For 6 crystals of space group I4/mmm that contain iodine we tabulate the maximum zone-centre phonon frequency without LO shift, elastic constant C11 and Young's modulus. These are computed results, obtained with PBEsol using VASP 6.6.1.

```
crystal      max. phonon at Γ, no LO shift (cm⁻¹)  C11 (GPa)  Young's modulus (GPa)
Ag3IBr2                                       127       63.6                     33
K2Na2I2O                                      385       33.9                     19
CsAuI3                                        190       28.4                     16
Cs3Rb2I3Br2                                    87       18.0                     13
Cs3I2Br                                        73       16.6                     12
Cs2RbI3                                        70       16.4                     12
```

The elastic constant C11 ranges from 16.4 GPa for Cs2RbI3 up to 63.6 GPa for Ag3IBr2. The elastic constant C11 and the Young's modulus tend to rise together: a higher elastic constant C11 mostly goes with a higher Young's modulus.